Calculated mean nearest-neighbour distance and band gap of films that contain oxygen

Listed: mean nearest-neighbour distance and band gap of 12 films that contain oxygen, computed with LDA in VASP.

```
crystal           crystal structure                    film  mean nearest-neighbour distance (Å)  band gap (eV)
TiO(010)                       C2/m                   8.2 Å                                1.984           0.00
VO2(001)                     rutile                   6.8 Å                                1.817           0.00
IrWO4(010)                     Cmmm                   9.9 Å                                1.948           0.00
Ge3Se2O4(101)                     –  7 Å, Se at the surface                                1.967           0.60
Li2NbBiO6(11-20)                R-3                  10.3 Å                                1.926           1.06
Ge3S2O4(101)                      –   7 Å, S at the surface                                1.938           1.09
GeO2(101)                    rutile                   7.2 Å                                1.827           1.19
AlGaO3(001)                    C2/m                  11.0 Å                                1.832           1.61
Gd2O3(0001)                   P-3m1                   5.8 Å                                2.283           2.72
ZrO2(100)                  P4_2/nmc                  10.7 Å                                2.023           3.35
ScAlO3(11-20)                   R-3                   5.0 Å                                1.858           3.58
Al2O3(0001)                    R-3c                   6.5 Å                                1.771           4.99
```

No clear relation between the band gap and the mean nearest-neighbour distance is seen in this table. Of all entries, Gd2O3(0001) has the largest mean nearest-neighbour distance (2.283 Å) and Al2O3(0001) the smallest (1.771 Å).